For 11 crystals that contain molybdenum I computed Debye temperature and Young's modulus at the PBE level in SIESTA 5.4.2. The table gives the values.

```
crystal      structure  elastic Debye temperature (K)  Young's modulus (GPa)
TiMoN           P2_1/c                         510.75                 233.57
Cs2MoCl6         Fm-3m                         131.32                  13.60
TiMoSi2          P-6m2                         508.51                 203.01
NiMoSi    half-Heusler                         342.02                 118.93
Ru3Mo       Cu3Au type                         508.64                 409.03
HfMoN2           P-6m2                         588.37                 444.29
MoO3         ReO3 type                         707.33                 287.33
MoP            WC type                         580.92                 331.46
Zn3Mo       Cu3Au type                         447.15                 230.17
ZrCrMo2           P2/m                         356.70                 169.04
ScCrMo2           P2/m                         362.50                 151.86
```

I find the highest Debye temperature for MoO3 (707.33 K) and the lowest for Cs2MoCl6 (131.32 K). In most cases I see a higher Young's modulus go along with a higher Debye temperature. An exception is MoO3: its Debye temperature (707.33 K) is higher than that of Ru3Mo (508.64 K), yet its Young's modulus (287.33 GPa) is lower than that of Ru3Mo (409.03 GPa). I obtain almost equal Debye temperatures for TiMoN and Ru3Mo, 510.75 K and 508.64 K, yet a Young's modulus of 233.57 GPa for TiMoN and 409.03 GPa for Ru3Mo.